Crystals of space group R32 compared by minimum direct gaps

The table lists the minimum direct gaps of 19 crystals of space group R32, calculated with PBE in Quantum ESPRESSO. The mean atomic mass in the table follows from the formula rather than from the calculations.

| crystal | mean atomic mass (u) | minimum direct gap (eV) |
|---|---|---|
| KBe2BCl2O3 | 21 | 5.7 |
| MgSiO3 | 20 | 5.1 |
| Mg2SiCO6 | 18 | 4.5 |
| LuScAl2O6 | 37 | 4.1 |
| LaLuSc2O6 | 50 | 3.8 |
| Al5BN6 | 19 | 3.6 |
| HfAl2PbO6 | 54 | 3.2 |
| ScAl5N6 | 22 | 2.8 |
| YAl2BiO6 | 45 | 2.7 |
| LuAl2BiO6 | 53 | 2.6 |
| Al5InN6 | 28 | 2.1 |
| RbLiNb2O6 | 37 | 1.7 |
| BaTiAl2O6 | 34 | 1.7 |
| AlInS3 | 48 | 1.5 |
| SrLu2SnO6 | 65 | 1.4 |
| AlBiO3 | 57 | 1.3 |
| LaSc2SbO6 | 45 | 1.2 |
| LaLu2SbO6 | 71 | 1.1 |
| SrSnBi2O6 | 72 | 0.7 |

- In most cases, a crystal with a larger minimum direct gap shows a lower mean atomic mass.
- Compare LaLuSc2O6 with Al5InN6: the minimum direct gap is 3.8 eV for LaLuSc2O6 and 2.1 eV for Al5InN6, while the mean atomic mass is 50 u and 28 u. So the crystal with the larger minimum direct gap here has the higher mean atomic mass.
- The minimum direct gap ranges from 0.7 eV for SrSnBi2O6 to 5.7 eV for KBe2BCl2O3.